Crystals that contain oxygen: volume per atom, formation energy, Poisson's ratio and shear modulus

Listed here are 16 crystals that contain oxygen together with their volume per atom, formation energy, Poisson's ratio and shear modulus. The values were computed with MACE-MPA-0 in MACE.

| crystal | structure | volume per atom (Å³) | formation energy (eV/atom) | Poisson's ratio | shear modulus (GPa) |
|---|---|---|---|---|---|
| HfTi2NbO8 | C2/m | 11.684 | −3.1607 | 0.31 | 81.8 |
| Hf4TiSi2SnO16 | P-4m2 | 11.997 | −3.1350 | 0.36 | 64.2 |
| ZrHfSiGeO8 | P2 | 10.417 | −2.9832 | 0.32 | 90.9 |
| Al4SiSnO10 | Amm2 | 10.387 | −2.7885 | 0.30 | 91.7 |
| Zr2GeO6 | C2 | 21.460 | −2.7536 | 0.29 | 8.6 |
| ZrGeO4 | Pc | 11.044 | −2.6222 | 0.31 | 71.7 |
| TiSi2GeO8 | Pm | 9.083 | −2.5977 | 0.23 | 155.4 |
| NaZr2BiO6 | Fm-3m | 14.412 | −2.4995 | 0.33 | 62.2 |
| ScIn3O6 | R-3 | 12.948 | −2.1928 | 0.32 | 64.9 |
| Ca4Se3SO12 | Pm | 14.843 | −2.0970 | 0.31 | 28.2 |
| CaPbO2 | Pmma | 17.129 | −2.0359 | 0.28 | 23.9 |
| Ba4Se3O | Pm-3m | 34.121 | −2.0012 | 0.25 | 24.9 |
| LaZnPO | R-3m | 18.636 | −1.9773 | 0.30 | 48.5 |
| CaTeO4 | P6_222 | 19.011 | −1.8287 | 0.35 | 17.2 |
| Cd2SnO4 | spinel | 14.401 | −1.3731 | 0.36 | 33.9 |
| GaInAg2O4 | P2/m | 13.951 | −1.2544 | 0.34 | 40.9 |

Of the crystals listed, 3 contain tin. Their mean Poisson's ratio is 0.34, while that of the others is 0.30. The values of the Poisson's ratio and of the formation energy appear unrelated in this table.